Computed mean nearest-neighbour distance and surface energy for a set of films with (11-20) faces

The following table holds results for 7 films with (11-20) faces, namely their mean nearest-neighbour distance and surface energy. These were computed with SevenNet-0 in SevenNet.

```
crystal         crystal structure    film  mean nearest-neighbour distance (Å)  surface energy (J/m²)
ScGaO3(11-20)                 R3c  10.5 Å                                1.930                    1.2
ZrMoN2(11-20)               P-6m2   7.3 Å                                2.059                    0.5
TiMoC2(11-20)                R-3m   9.1 Å                                2.096                    2.6
ZnHgS2(11-20)                 R3m   4.0 Å                                2.340                    0.2
NiCu(11-20)                  R-3m   5.0 Å                                2.396                    1.8
AlP(11-20)               wurtzite  11.6 Å                                2.351                    0.8
Al2CuAg(11-20)                R3m   8.6 Å                                2.571                    0.9
```

The two ends of the surface energy column are TiMoC2(11-20), whose value of 2.6 J/m² is the highest, and ZnHgS2(11-20), whose value of 0.2 J/m² is the lowest. There is no clear connection here between the mean nearest-neighbour distance and the surface energy.